Table of band gap, elastic constant C12, minimum optical phonon frequency and elastic constant C11 for crystals that contain oxygen

The table below lists the band gap, elastic constant C12, minimum optical phonon frequency and elastic constant C11 of 6 crystals that contain oxygen, all calculated with r2SCAN in the unnamed plane-wave code.

| crystal | band gap (eV) | C12 (GPa) | min. optical phonon at Γ (cm⁻¹) | C11 (GPa) |
|---|---|---|---|---|
| ScSbO4 (I-4) | 4.361 | −7 | 55 | 23.25 |
| GaCuO2 (P6_3/mmc) | 1.314 | 93 | 53 | 260.88 |
| LiAlO2 (P4_12_12) | 5.498 | 74 | 126 | 145.90 |
| Ag2O (Pn-3m) | 0.240 | 82 | 45 | 83.67 |
| NaNbO3 (R-3) | 4.573 | 104 | 166 | 214.16 |
| SiO2 (P3_221) | 6.598 | 9 | 129 | 85.79 |

- There is a rough trend. A higher minimum optical phonon frequency usually comes with a larger band gap.
- This does not hold for NaNbO3 and LiAlO2, though: the minimum optical phonon frequency of NaNbO3 is higher (166 cm⁻¹ compared with 126 cm⁻¹), yet its band gap is smaller than that of LiAlO2 (4.573 eV compared with 5.498 eV).
- Of all the crystals here, Ag2O has the lowest minimum optical phonon frequency, 45 cm⁻¹, and NaNbO3 the highest, 166 cm⁻¹.